Crystals of space group Pmmn: maximum zone-centre phonon frequency without LO shift, density of states near the Fermi level and mean nearest-neighbour distance

Below are the maximum zone-centre phonon frequency without LO shift, density of states near the Fermi level and mean nearest-neighbour distance for 8 crystals of space group Pmmn, calculated with PBEsol as implemented in the unnamed code.

| crystal | max. phonon at Γ, no LO shift (cm⁻¹) | DOS within 0.2 eV of the Fermi level (states/eV per atom) | mean nearest-neighbour distance (Å) |
|---|---|---|---|
| Cu3Sn | 224.2 | 0.27 | 2.60 |
| CuAg | 209.4 | 0.30 | 2.64 |
| RuB2 | 836.3 | 0.21 | 1.93 |
| NiSi | 413.5 | 0.27 | 2.33 |
| CuIr | 227.6 | 1.04 | 2.58 |
| VCu3 | 283.7 | 0.54 | 2.49 |
| TiTaC2 | 672.0 | 0.30 | 2.17 |
| NiPtGe | 264.6 | 0.51 | 2.37 |

The maximum zone-centre phonon frequency without LO shift is highest for RuB2, at 836.3 cm⁻¹, and lowest for CuAg, at 209.4 cm⁻¹. There is a general tendency for the maximum zone-centre phonon frequency without LO shift to be lower where the mean nearest-neighbour distance is larger, with some exceptions. This does not hold for VCu3 and NiPtGe: the mean nearest-neighbour distance of VCu3 is larger (2.49 Å compared with 2.37 Å), but its maximum zone-centre phonon frequency without LO shift is higher, 283.7 cm⁻¹ against 264.6 cm⁻¹. Splitting the table, the 4 crystals that contain copper come to a mean maximum zone-centre phonon frequency without LO shift of 236.2 cm⁻¹, and the others to 546.6 cm⁻¹.